### On the maximum gap near the Fermi level and maximum atomic spin moment of point defects in crystals that contain fluorine

Using Quantum ESPRESSO 7.5 with PBE+D3(BJ), the maximum gap near the Fermi level and maximum atomic spin moment were computed for 7 point defects in crystals that contain fluorine. The table below summarises the results.

| crystal | crystal structure | defect | max. gap near the Fermi level (eV) | max. spin moment of an atom (μB) |
|---|---|---|---|---|
| AsPN2F4 | Cm | O-doped, cell of 24 atoms | 2.60 | 0.1 |
| BaSnF4 | P4/nmm | Ga-doped, cell of 24 atoms | 1.44 | 0.1 |
| KNaGeF6 | F-43m | 16.7% O | 3.48 | 0.8 |
| BiF5 | I4/m | F vacancy (1-fold site), cell of 23 atoms | 3.45 | 0.3 |
| PbF4 | I4/mmm | Pb vacancy, cell of 24 atoms | 0.92 | 1.0 |
| SbOF | Pnma | Se-doped, cell of 24 atoms | 2.44 | 0.4 |
| SbAsF6 | Pm | Ge-doped, cell of 32 atoms | 2.83 | 0.1 |

For KNaGeF6 with 16.7% O and the F vacancy in BiF5, the maximum gap near the Fermi level was close (3.48 eV and 3.45 eV), whereas the maximum atomic spin moment was not: 0.8 μB for KNaGeF6 with 16.7% O and 0.3 μB for the F vacancy in BiF5. Within this table, the maximum atomic spin moment showed no consistent dependence on the maximum gap near the Fermi level.